**Calculated work function and mean nearest-neighbour distance of films with (100) faces**

The table covers 16 films with (100) faces. Each row gives the work function and mean nearest-neighbour distance as calculated with r2SCAN in VASP.

| crystal | crystal structure | film | work function (eV) | mean nearest-neighbour distance (Å) |
|---|---|---|---|---|
| NbO2(100) | C2/m | 6.1 Å | 2.71 | 1.9076 |
| LaRhSi3(100) | I4mm | 8.5 Å | 3.98 | 2.5260 |
| NiCu5(100) | C2/m | 6.1 Å | 4.88 | 2.4796 |
| PtIrSiGe(100) | Pmn2_1 | 3.6 Å | 4.80 | 2.3733 |
| Pd4S(100) | P-42_1c | 7.7 Å | 4.88 | 2.2847 |
| Ca2ZnN2(100) | I4/mmm | 7.1 Å | 2.54 | 1.9910 |
| AlAg3(100) | Pmmn | 9.2 Å | 4.64 | 2.8189 |
| Al2Cu(100) | I4/mcm | 9.0 Å | 4.25 | 2.4637 |
| NiAs2(100) | Pnnm | 7.1 Å | 4.95 | 2.2856 |
| P3N5(100) | Imm2 | 5.2 Å | 6.36 | 1.5634 |
| HfSiSe(100) | P4/nmm | 5.4 Å | 4.51 | 2.6405 |
| TiSi(100) | Cmmm | 9.0 Å | 3.88 | 2.6284 |
| LaOs2Si2(100) | I4/mmm | 8.4 Å | 4.25 | 2.5228 |
| CoP(100) | Pnma | 12.5 Å | 5.19 | 2.1699 |
| OsSb2(100) | Pnnm | 11.9 Å | 4.64 | 2.5969 |
| NbAl3(100) | I4/mmm | 9.6 Å | 4.39 | 2.6905 |

I could not find a consistent link between the work function and the mean nearest-neighbour distance in these data. P3N5(100) has the largest work function in the table at 6.36 eV, and Ca2ZnN2(100) the smallest work function at 2.54 eV.